Overview of crystals of space group P6/mmm that contain gallium with calculated lattice parameter a and maximum zone-centre phonon frequency without LO shift

Below are 11 crystals of space group P6/mmm that contain gallium, each with its lattice parameter a and maximum zone-centre phonon frequency without LO shift as calculated with PBEsol in VASP 6.6.1.

| crystal | a (Å) | max. phonon at Γ, no LO shift (cm⁻¹) |
|---|---|---|
| LaGa2 | 4.2733 | 247.1 |
| SrGa2 | 4.2965 | 223.8 |
| TaGa2 | 4.4657 | 212.3 |
| BaGa5 | 4.5629 | 169.7 |
| SrGa2Pt3 | 5.6147 | 243.0 |
| BaGa2 | 4.3766 | 199.8 |
| VGa2 | 4.3261 | 232.7 |
| ThGa2 | 4.2198 | 266.4 |
| NbGa2 | 4.4335 | 216.7 |
| SrGa2Ag3 | 5.7362 | 191.0 |
| SrGa2Au3 | 5.8745 | 196.8 |

In general, the maximum zone-centre phonon frequency without LO shift falls as the lattice parameter a rises, although not in every case. SrGa2Pt3 departs from this tendency: its lattice parameter a is larger than that of BaGa2 (5.6147 Å against 4.3766 Å), yet its maximum zone-centre phonon frequency without LO shift is higher (243.0 cm⁻¹ against 199.8 cm⁻¹). In the series VGa2 232.7 cm⁻¹, NbGa2 216.7 cm⁻¹, TaGa2 212.3 cm⁻¹, one element moves down its group from entry to entry, and the maximum zone-centre phonon frequency without LO shift decreases every time.